## Films with (100) faces and their calculated electron affinity, ionisation energy and minimum direct gap

Below, electron affinity, ionisation energy and minimum direct gap for 10 films with (100) faces. All of it was calculated in SIESTA 5.4.2 at the RPBE level. Before these calculations, the structures had been relaxed with PBEsol.

```
crystal         crystal structure             film  electron affinity (eV)  ionisation energy (eV)  minimum direct gap (eV)
ZnCdHgTe3(100)               Imm2            6.7 Å                    3.41                    4.94                    1.531
Al2GaN3(100)               Cmc2_1            9.4 Å                    2.89                    5.70                    2.804
NaZnSb(100)                P4/nmm           11.0 Å                    3.06                    3.22                    0.167
Si3Ge2(100)                  C2/m  9.8 Å, H-capped                    3.36                    4.48                    1.118
Al3As2P(100)                I-4m2            5.9 Å                    4.89                    5.18                    0.503
LaCuSeO(100)               P4/nmm            8.0 Å                    1.80                    3.36                    1.643
KAg2SbTe4(100)              I-42m           18.3 Å                    3.83                    4.31                    0.485
GaInN2(100)                Pmn2_1            6.7 Å                    4.11                    5.22                    1.138
ZrO2(100)                P4_2/nmc            7.2 Å                    2.08                    5.51                    3.472
YSc2InN4(100)               I-4m2           11.5 Å                    2.22                    3.29                    1.064
```

On the whole, the crystals with a larger minimum direct gap are also the ones with a higher ionisation energy. Compare LaCuSeO(100) and Al3As2P(100). The minimum direct gap of LaCuSeO(100) is larger (1.643 eV against 0.503 eV), but its ionisation energy is lower (3.36 eV against 5.18 eV). The largest minimum direct gap belongs to ZrO2(100), at 3.472 eV, and the smallest minimum direct gap to NaZnSb(100), at 0.167 eV.